Listed here are 10 crystals that contain tantalum together with their net spin moments per atom, which were computed with PBE using FLEUR. The calculations start from structures that had already been relaxed with PBEsol. The mean atomic mass listed in the table is not a result of the calculations but follows directly from the chemical formula.

```
crystal        structure  mean atomic mass (u)  net moment per atom (μB)
Li4TaCo3O8          R-3m                 32.09                      0.62
Li2Ta3MnO8           R3m                 52.83                      0.30
TaVCo6              Cmmm                 73.19                      0.52
TaVCo6              Cmme                 73.19                      0.52
Sc2TaNbFe2Ru2       P4mm                 84.70                      0.03
TaCo3             I4/mmm                 89.44                      0.51
TaMnGa2             Cmmm                 93.83                      0.66
TaNbIr4Mo2Si4         Pm                112.25                      0.09
Ta3Mn3Sn2          P-6m2                118.14                      0.62
TaIr2MoSi2        Pmc2_1                119.58                      0.10
```

- The values give no clear sign that the net spin moment per atom depends on the mean atomic mass here.
- Although the mean atomic mass of Ta3Mn3Sn2 (118.14 u) is almost equal to that of TaIr2MoSi2 (119.58 u), their net spin moments per atom differ markedly, at 0.62 μB and 0.10 μB.
- Of all the crystals in the table, TaMnGa2 shows the largest net spin moment per atom (0.66 μB) and Sc2TaNbFe2Ru2 the smallest (0.03 μB).